This table lists the effective electron mass, formation energy and minimum direct gap of 12 crystals of three elements, calculated with PBEsol in SIESTA.

| crystal | electron mass (mₑ) | formation energy (eV/atom) | minimum direct gap (eV) |
|---|---|---|---|
| LuTaO4 (Pnc2) | 1.3 | -3.3561 | 3.620 |
| RbPbBr3 (cubic perovskite) | 0.2 | -1.4594 | 1.468 |
| Rb2WO4 (spinel) | 0.6 | -2.2665 | 4.654 |
| Zr3Sn3N8 (R-3m) | 0.5 | -0.8613 | 1.729 |
| AlPSe4 (I-4) | 0.5 | -0.3552 | 1.484 |
| Zn4TeSe3 (P-43m) | 0.1 | -0.4934 | 1.130 |
| La4Y2O9 (R3) | 1.1 | -3.6076 | 4.028 |
| GaIn5P6 (P3m1) | 0.1 | -0.2089 | 0.421 |
| Al4Sb3As (P-43m) | 0.2 | -0.1882 | 0.931 |
| CsKBr2 (P-3m1) | 0.4 | -2.0417 | 4.404 |
| Li2AgCl3 (Immm) | 0.4 | -1.4556 | 3.628 |
| Be3PbO4 (P-62c) | 1.6 | -2.3351 | 3.441 |

Across the table, the effective electron mass mostly falls as the formation energy rises, though not in every case. One case that departs from this is AlPSe4, whose formation energy of -0.3552 eV/atom exceeds the -1.4594 eV/atom of RbPbBr3, while its effective electron mass of 0.5 mₑ is larger than the 0.2 mₑ of RbPbBr3. Separating the 4 crystals that contain oxygen from the others gives mean values of the effective electron mass of 1.2 mₑ and 0.3 mₑ, respectively.